Table of volume per atom and band gap for crystals of space group C2

The table lists volume per atom and band gap for 6 crystals of space group C2, calculated with vdW-DF2 in SIESTA.

```
crystal    volume per atom (Å³)  band gap (eV)
LaB3O6                     11.4            4.3
Si2GeO6                    13.2            4.0
ScB3O6                     12.0            3.9
Ti2GeO6                    17.2            3.3
Si2GeSnO8                  15.1            2.6
Mg3Zn5O8                   13.5            1.8
```

Crystals with a larger band gap mostly have a smaller volume per atom. Counterexample: Ti2GeO6, band gap 3.3 eV, volume per atom 17.2 Å³, against Mg3Zn5O8, band gap 1.8 eV, volume per atom 13.5 Å³. The band gap is larger for Ti2GeO6, the volume per atom larger.

The volume per atom ranges from 11.4 Å³ for LaB3O6 to 17.2 Å³ for Ti2GeO6. 3 entries contain germanium. Their volume per atom averages 15.2 Å³, compared with 12.3 Å³ for the others.